We report here the electron affinity and band gap of 14 films that contain oxygen. Each value comes from a PBEsol calculation run in VASP. Structural relaxation had been done separately, with PBE, prior to the calculations reported here.

```json
[
  {"crystal": "K2Si2Pb2O7(10-10)", "crystal structure": "P-3", "film": "9.9 Å", "electron affinity (eV)": 1.417, "band gap (eV)": 3.161},
  {"crystal": "YScO3(11-20)", "crystal structure": "P3m1", "film": "3.5 Å", "electron affinity (eV)": 1.907, "band gap (eV)": 3.160},
  {"crystal": "LaAsO3(001)", "crystal structure": "P2_1/m", "film": "18.2 Å", "electron affinity (eV)": 2.469, "band gap (eV)": 2.621},
  {"crystal": "Al2O3(100)", "crystal structure": "C2/m", "film": "17.4 Å", "electron affinity (eV)": 2.768, "band gap (eV)": 4.115},
  {"crystal": "HfO2(101)", "crystal structure": "P4_2/nmc", "film": "11.9 Å", "electron affinity (eV)": 2.776, "band gap (eV)": 4.053},
  {"crystal": "LiAlO2(11-20)", "crystal structure": "R-3m", "film": "4.2 Å", "electron affinity (eV)": 2.830, "band gap (eV)": 2.482},
  {"crystal": "Pb2ClOF(110)", "crystal structure": "Cmme", "film": "10.6 Å", "electron affinity (eV)": 3.049, "band gap (eV)": 2.644},
  {"crystal": "ScZnInO4(11-20)", "crystal structure": "R3m", "film": "8.6 Å", "electron affinity (eV)": 3.725, "band gap (eV)": 1.713},
  {"crystal": "CaMoO4(001)", "crystal structure": "I4_1/a", "film": "5.8 Å", "electron affinity (eV)": 3.883, "band gap (eV)": 3.592},
  {"crystal": "Cu2O(111)", "crystal structure": "Pn-3m", "film": "10.0 Å", "electron affinity (eV)": 4.437, "band gap (eV)": 0.486},
  {"crystal": "SiGeO4(001)", "crystal structure": "P2_1/c", "film": "9.4 Å", "electron affinity (eV)": 4.713, "band gap (eV)": 2.478},
  {"crystal": "TiO2(10-11)", "crystal structure": "P3_121", "film": "3.9 Å", "electron affinity (eV)": 4.877, "band gap (eV)": 2.595},
  {"crystal": "ZnHgO2(11-20)", "crystal structure": "P3m1", "film": "6.8 Å", "electron affinity (eV)": 5.097, "band gap (eV)": 1.153},
  {"crystal": "HfSiO4(010)", "crystal structure": "Cmmm", "film": "13.1 Å", "electron affinity (eV)": 5.705, "band gap (eV)": 1.522}
]
```

The largest band gap in the table belongs to Al2O3(100), at 4.115 eV, and the smallest to Cu2O(111), at 0.486 eV. There is a general tendency for the electron affinity to be smaller in crystals whose band gap is larger. Against this trend, CaMoO4(001) has a larger band gap than LaAsO3(001) (3.592 eV versus 2.621 eV), and still the electron affinity of CaMoO4(001) is larger: 3.883 eV against 2.469 eV. A further exception appears for Al2O3(100) and K2Si2Pb2O7(10-10). Here Al2O3(100) has a larger band gap, 4.115 eV compared with 3.161 eV, but an electron affinity that is larger, 2.768 eV compared with 1.417 eV. The band gap is almost equal for Pb2ClOF(110) (2.644 eV) and TiO2(10-11) (2.595 eV), whereas the electron affinity is 3.049 eV for the former and 4.877 eV for the latter.